## Results for crystals that contain zinc, volume per atom, density and formation energy

This log entry collects the volume per atom, density and formation energy of 10 crystals that contain zinc, calculated at the PET-MAD-S 1.6 level in UPET.

| crystal | structure | volume per atom (Å³) | density (g/cm³) | formation energy (eV/atom) |
|---|---|---|---|---|
| ZrZn2 | cubic Laves | 16.4 | 7.5 | -0.36 |
| Mg3ZnHg2Te6 | P3m1 | 33.5 | 5.4 | -0.70 |
| ZnCu2SnSe2S2 | C2 | 21.5 | 5.2 | -0.53 |
| CsLaZnTe3 | Cmcm | 39.5 | 5.0 | -1.40 |
| Zn8Cd2TeSeS8 | Pm | 21.8 | 4.6 | -0.89 |
| Mg2ZnTe3 | I-4m2 | 31.9 | 4.3 | -0.91 |
| Zn6As3BrCl2 | P31m | 24.8 | 4.3 | -0.54 |
| Zn3Br4F2 | I4/mmm | 24.2 | 4.2 | -1.44 |
| MgZn2Cd3S6 | P3m1 | 22.9 | 4.1 | -1.01 |
| ZnAl3 | Cu3Au type | 15.8 | 3.8 | 0.03 |

Sorting by formation energy roughly reverses the order by volume per atom, with a higher formation energy usually meaning a smaller volume per atom. An exception is Mg3ZnHg2Te6 against Zn3Br4F2. Its formation energy is higher (-0.70 eV/atom against -1.44 eV/atom), yet its volume per atom is larger (33.5 Å³ against 24.2 Å³).

Also off the trend are Zn6As3BrCl2 and Zn8Cd2TeSeS8. The formation energy of Zn6As3BrCl2 is higher (-0.54 eV/atom against -0.89 eV/atom), while its volume per atom is larger than that of Zn8Cd2TeSeS8 (24.8 Å³ against 21.8 Å³). At the top of the range sits ZnAl3, with a formation energy of 0.03 eV/atom. Zn3Br4F2 is at the bottom with -1.44 eV/atom.